The mean nearest-neighbour distance, density and formation energy of crystals of space group P3m1

For 15 crystals of space group P3m1 I calculated the mean nearest-neighbour distance, density and formation energy with PBEsol, running the calculations in VASP. The results are in the table that follows. Unlike the other columns, the mean atomic mass follows from the formula alone.

```
crystal      mean nearest-neighbour distance (Å)  density (g/cm³)  formation energy (eV/atom)  mean atomic mass (u)
Al5GaP6                                   2.3657            2.647                       −0.54                 32.54
Mg2Cd4Se3S3                               2.5375            4.465                       −0.82                 69.28
MgCd5SeS5                                 2.5161            4.574                       −0.74                 68.80
SrSnCO                                    2.1911            5.218                       −0.78                 58.59
GeSn5                                     2.7377            5.622                        0.03                111.03
Zn3Te2Se                                  2.5416            5.626                       −0.46                 88.39
LaAgSeO                                   2.4305            6.213                       −1.68                 85.44
BaSrHgSb2                                 3.1656            6.435                       −0.77                133.81
EuGeN2                                    1.9877            6.830                       −0.45                 63.15
RbAu3PBr                                  2.5620            7.722                       −0.29                131.21
KAu3IN                                    2.3910            7.947                        0.12                128.49
RbAu3IN                                   2.3979            7.984                        0.11                136.21
Cu7Ag2Sn3                                 2.6105            9.408                        0.06                 84.72
Co2Ni3Pd                                  2.4436            9.868                        0.07                 66.73
Co6Ni5Ru3                                 2.4594           10.101                        0.10                 67.88
```

Crystals with a higher formation energy mostly have a higher density as well. Compare Al5GaP6 with LaAgSeO. Although Al5GaP6 has the higher formation energy, −0.54 eV/atom against −1.68 eV/atom, its density of 2.647 g/cm³ is lower than that of LaAgSeO, 6.213 g/cm³. If I take the 4 crystals that contain selenium, their densities average 5.220 g/cm³. For the rest of the table the average is 7.253 g/cm³.